The table lists the mean nearest-neighbour distance and band gap of 10 crystals of space group Pnma. All values were calculated with r2SCAN+D3(BJ) in the unnamed code.

| crystal | mean nearest-neighbour distance (Å) | band gap (eV) |
|---|---|---|
| CO | 1.127 | 6.101 |
| CO2 | 1.160 | 7.340 |
| H9C14I | 1.176 | 2.737 |
| SeC | 1.667 | 2.706 |
| Te2C | 1.906 | 0.883 |
| HgO | 2.031 | 1.562 |
| In2Se3 | 2.592 | 1.260 |
| Sb2Se3 | 2.641 | 1.120 |
| ReTe2 | 2.670 | 0.000 |
| NaCdSb | 2.969 | 0.392 |

The mean nearest-neighbour distance and the band gap tend to move in opposite directions. There may be exceptions. The tendency does not hold for In2Se3 and Te2C. The mean nearest-neighbour distance of In2Se3 is 2.592 Å, that of Te2C is 1.906 Å. The band gap of In2Se3 is 1.260 eV, that of Te2C is 0.883 eV, so it is larger for In2Se3. The largest mean nearest-neighbour distance in the table belongs to NaCdSb, at 2.969 Å. The smallest belongs to CO, at 1.127 Å. A similar mean nearest-neighbour distance does not mean a similar band gap. CO2 and H9C14I show this. Their mean nearest-neighbour distances are 1.160 Å and 1.176 Å, their band gaps 7.340 eV and 2.737 eV.